For 6 crystals of space group I-4m2 that contain germanium, the band gaps were calculated with RPBE using VASP, and the results are collected below. Before these calculations, all structures had been relaxed with PBE. Unlike the other columns, the mean atomic mass is not computed but simply read off from the formula. Keep in mind that RPBE usually underestimates band gaps compared with measurement.

\begin{tabular}{lrr}
\hline
crystal & mean atomic mass (u) & band gap (eV) \\
\hline
GeSb2S4 & 63.5 & 0.00 \\
ZrHfSiGeO8 & 41.5 & 4.66 \\
ZrHfGe2O8 & 45.2 & 4.06 \\
GeSb2Te4 & 118.1 & 0.00 \\
Si5Ge & 35.5 & 0.64 \\
GeSb2Se4 & 90.3 & 0.00 \\
\hline
\end{tabular}

As a rule, the band gap goes down as the mean atomic mass goes up, though not in every case. ZrHfSiGeO8 and Si5Ge go against this: ZrHfSiGeO8 has a mean atomic mass of 41.5 u and Si5Ge one of 35.5 u, but the band gap is 4.66 eV for ZrHfSiGeO8 and 0.64 eV for Si5Ge, so that of ZrHfSiGeO8 is larger.